### Band gaps for a set of crystals that contain selenium

I ran PBE+D3 calculations in ABINIT for 10 crystals that contain selenium, and the table below gives the band gaps that came out of them. I should add that the structures used here had already been relaxed with PBE+D3(BJ). I included the mean atomic mass, though it comes from the formula alone and not from the calculations.

```
crystal     structure  band gap (eV)  mean atomic mass (u)
Ga2TeSe           R3m           0.28                 86.50
As2Te2Se         R-3m           0.25                 96.80
InSe              R3m           0.32                 96.90
Sb4Te3Se3        P2/m           0.00                110.68
In2TeSe            Cm           0.21                109.05
BiSbSe3           R3m           0.00                113.53
GaSe         P6_3/mmc           0.85                 74.35
Al2TeSe           R3m           0.98                 65.13
Sb4Te2Se3S         Pm           0.18                101.12
As2Te2Se         C2/m           0.00                 96.80
```

The mean atomic mass tends to move opposite to the band gap, in the sense that crystals whose band gap is larger mostly have a lower mean atomic mass. Not every pair fits, though. In2TeSe has a band gap of 0.21 eV and As2Te2Se (C2/m) one of 0.00 eV, so In2TeSe is the one with the larger band gap, and still its mean atomic mass of 109.05 u is higher than the 96.80 u of As2Te2Se (C2/m). The mean band gap is 0.06 eV for the 3 crystals that contain antimony and 0.41 eV for all the others.